Calculations with GPAW at the GLLB-SC level yielded the effective electron mass, band gap and effective hole mass reported below for 17 crystals of space group Pm. Prior to these calculations, all structures were relaxed with PBEsol.

```
crystal,electron mass (mₑ),band gap (eV),hole mass (mₑ)
Mg4ZnCdAs4,0.1,1.208,0.40
Cd3HgSeS3,0.1,1.310,0.29
Zn3CdSeS3,0.2,2.891,0.46
Zn6Cd2TeSeS6,0.2,1.380,0.36
Zn8Cd2TeSeS8,0.2,1.419,0.37
Zn4SeS3,0.2,3.209,0.44
Pb4SeS3,0.2,0.829,0.14
Si5SnC6,0.3,1.874,0.59
Al2GaInSe6,0.3,1.971,0.80
Al3InP4,0.3,2.630,0.43
Si8GeSnC10,0.3,2.045,0.66
Si7SnC8,0.4,2.733,0.73
Hf2GeN4,0.4,2.782,2.33
ZrHfGeSnO8,0.4,4.322,2.43
ZrSi4GeN8,0.6,4.540,1.58
AlGaInB5N8,0.7,4.087,1.00
HfSi5N8,1.0,5.090,1.37
```

The band gap is largest for HfSi5N8 (5.090 eV) and smallest for Pb4SeS3 (0.829 eV). A larger band gap is mostly found in crystals whose effective hole mass is also larger. Not all pairs follow the trend. For Al2GaInSe6, the effective hole mass is larger than for Zn4SeS3 (0.80 mₑ against 0.44 mₑ), while the band gap of Al2GaInSe6 (1.971 eV) is smaller than that of Zn4SeS3 (3.209 eV).